The table lists 9 point defects in crystals that contain tin with their defect formation energy and outward shift of the neighbours. I calculated all values with PBEsol in GPAW.

```
crystal	crystal structure	defect	defect formation energy (eV)	mean outward shift of neighbours (Å)
Si4Ge5Sn	Imm2	Sn-on-Ge antisite (site 5 of 5), cell of 30 atoms	0.259	0.13
Cs2SnI3Cl3	R3m	Cs vacancy (site 1 of 2), cell of 35 atoms	4.435	0.11
SnBiSbTe4	–	Bi-on-Sb antisite, sheet, cell of 28 atoms	-0.249	0.06
CsRbSnI6	F-43m	Cs-on-Rb antisite, cell of 36 atoms	-0.288	0.02
Li2AgSn	Heusler	Ag vacancy, cell of 31 atoms	0.637	-0.06
Si4Ge3Sn	Cm	Ge-on-Sn antisite, cell of 32 atoms	-0.331	-0.11
Ge3Sn3N8	P-6	N vacancy (next to 2 Ge and 1 Sn), cell of 27 atoms	1.626	-0.15
Si5Ge5Sn2	Cm	Si-on-Sn antisite (site 2 of 2), cell of 36 atoms	-0.347	-0.17
Ge3Sn	R3m	Sn vacancy, cell of 27 atoms	1.975	-0.58
```

In this table, the outward shift of the neighbours and the defect formation energy show no clear relation. For the 5 entries that contain germanium, the mean outward shift of the neighbours comes to -0.18 Å. For the others it is 0.03 Å. All defects are neutral. Their energies refer to atoms exchanged with the pure elements.